## Density and mean nearest-neighbour distance of crystals that contain tin

Below are 19 crystals that contain tin with their density and mean nearest-neighbour distance, each calculated with PET-OMAD-S+D3(BJ) using UPET.

```
crystal            structure  density (g/cm³)  mean nearest-neighbour distance (Å)
Mg6SnTe3S4              Immm             4.38                                 2.62
Cu2HgSnSe4             I-42m             6.80                                 2.42
MgCu2SnSe4             I-42m             5.35                                 2.41
Cu2ZnSnSe4               I-4             5.95                                 2.39
ZnSnP2                 I-42d             4.73                                 2.37
BaSnO3      cubic perovskite             7.33                                 2.22
ZnSnN2                  R-3m             8.11                                 2.21
Ba2TiSnO6              Fm-3m             6.85                                 2.15
SrSnO3                  Imma             6.51                                 2.13
Sn3N4                  Fd-3m             7.56                                 2.11
Sn3N4                  I-43d             6.85                                 2.05
GeSnC2                    Cm             6.61                                 2.01
ZnSnO3                   R3c             6.94                                 2.00
Zn3CdSn2O8                Pm             6.79                                 1.99
SnO2                  P6_222             3.77                                 1.93
Ge3Sn3N8                 P-6             5.95                                 1.89
Si7SnC8                   Pm             3.96                                 1.88
Ge5SnN8                   Pm             5.53                                 1.84
SnC3                   P-4m2             6.44                                 1.78
```

The density is highest for ZnSnN2 (8.11 g/cm³) and lowest for SnO2 (3.77 g/cm³). There is no evident relation between mean nearest-neighbour distance and density in these data. Ge3Sn3N8 and Si7SnC8 have nearly the same mean nearest-neighbour distance (1.89 Å and 1.88 Å) but clearly different density: 5.95 g/cm³ against 3.96 g/cm³.